### Data brief: layer spacing, mean nearest-neighbour distance and interlayer binding energy of sheets that contain antimony

Each row is one of 12 sheets that contain antimony. The columns give layer spacing, mean nearest-neighbour distance and interlayer binding energy. Every value was calculated with PBE+D3(BJ), using VASP.

<table>
<tr><th>crystal</th><th>form</th><th>layer spacing (Å)</th><th>mean nearest-neighbour distance (Å)</th><th>binding energy of the two layers (J/m²)</th></tr>
<tr><td>BiSbTe3</td><td>parallel, Te over Sb</td><td>10.4483</td><td>3.053</td><td>0.3844</td></tr>
<tr><td>BiSbTe2Se</td><td>parallel, Te over Bi</td><td>10.2249</td><td>2.976</td><td>0.3656</td></tr>
<tr><td>Sb2Te2Se</td><td>turned 180°, Te over Se</td><td>10.9089</td><td>2.947</td><td>0.2356</td></tr>
<tr><td>InSbTe2Se</td><td>turned 180°, Te over In</td><td>9.6843</td><td>2.931</td><td>0.4123</td></tr>
<tr><td>ScSbTe3</td><td>turned 180°, Te over Sb</td><td>10.1774</td><td>2.923</td><td>0.4088</td></tr>
<tr><td>Sb2TeSeS</td><td>parallel, Te over S</td><td>10.4672</td><td>2.854</td><td>0.2351</td></tr>
<tr><td>InSbTeSe2</td><td>turned 180°, Te over Se</td><td>10.3610</td><td>2.850</td><td>0.2542</td></tr>
<tr><td>ScSbTe2Se</td><td>turned 180°, Se over Sc</td><td>9.9474</td><td>2.847</td><td>0.3697</td></tr>
<tr><td>ScSbTeSe2</td><td>parallel, Te over Sb</td><td>9.8210</td><td>2.803</td><td>0.3819</td></tr>
<tr><td>SbAsTeSe2</td><td>turned 180°, Se over Te</td><td>9.5772</td><td>2.773</td><td>0.4134</td></tr>
<tr><td>GaSbTeSe2</td><td>turned 180°, Se over Se</td><td>9.5312</td><td>2.762</td><td>0.4410</td></tr>
<tr><td>NbSbC2</td><td>turned 180°, Sb over C</td><td>7.2507</td><td>2.094</td><td>0.3738</td></tr>
</table>

BiSbTe3 has the largest mean nearest-neighbour distance in the table: 3.053 Å. NbSbC2 has the smallest: 2.094 Å. Sorting by layer spacing roughly sorts by mean nearest-neighbour distance too. The crystals with a larger layer spacing mostly show a larger mean nearest-neighbour distance. The trend fails for Sb2TeSeS and BiSbTe2Se. By layer spacing, Sb2TeSeS is ahead: 10.4672 Å against 10.2249 Å. By mean nearest-neighbour distance, the result is smaller for Sb2TeSeS: 2.854 Å against 2.976 Å.